For 11 crystals of space group P-4m2, the densities were calculated with PBE using VASP 6.6.1, and the values are given below. The values of mean atomic mass were obtained from the formula, not from the calculations.

| crystal | mean atomic mass (u) | density (g/cm³) |
|---|---|---|
| AlB3P4 | 22.9 | 2.8 |
| Si3Sn | 50.7 | 3.5 |
| Ga2SiS | 49.9 | 3.7 |
| GaB2As3 | 52.7 | 4.8 |
| Zn4Se3S | 66.3 | 4.8 |
| Cd3Te5 | 121.9 | 5.3 |
| In2SbAs | 106.6 | 5.3 |
| K2Hf3 | 122.7 | 5.4 |
| Mg3Cd2Te3 | 85.1 | 5.4 |
| Zn5CdTe6 | 100.4 | 5.5 |
| Lu2YF3 | 82.6 | 6.8 |

Crystals with a higher mean atomic mass tend to have a higher density as well. An exception is found in Cd3Te5 and Lu2YF3: the mean atomic mass of Cd3Te5 is higher (121.9 u against 82.6 u), yet its density is lower (5.3 g/cm³ against 6.8 g/cm³). That Cd3Te5 is less dense than Lu2YF3 despite its heavier atoms follows from the space they occupy. The volume per atom is 38.23 Å³ in Cd3Te5 and 20.27 Å³ in Lu2YF3, and since density is mean atomic mass over volume per atom, the larger volume of Cd3Te5 decides the comparison. For Lu2YF3 a density of 6.8 g/cm³ was obtained, the highest in the set, and for AlB3P4 one of 2.8 g/cm³, the lowest.

Slightly larger volumes than measured, and hence slightly too low densities, are usually obtained with PBE.